Below are the ionisation energy and band gap for 7 sheets that contain tin. I computed every value with PBEsol+D3(BJ) in GPAW. I used structures relaxed beforehand with PBE+D3(BJ).

| crystal | form | ionisation energy (eV) | band gap (eV) |
|---|---|---|---|
| GeSn2Se6 | 2 layers | 5.766 | 0.182 |
| BaSnF4 | 2 layers | 5.607 | 3.341 |
| SnO | 2 layers | 4.440 | 0.950 |
| GeSnSe4 | single layer | 5.590 | 0.208 |
| SnSe2 | single layer | 5.995 | 0.715 |
| SnS2 | 4 layers | 6.500 | 1.313 |
| SnSeS | single layer | 6.045 | 0.912 |

The band gap of BaSnF4, 3.341 eV, is the largest band gap here, while that of GeSn2Se6, 0.182 eV, is the smallest band gap. There is no clear trend linking the band gap to the ionisation energy across these rows. The 4 crystals that contain selenium have a mean band gap of 0.504 eV, the others one of 1.868 eV.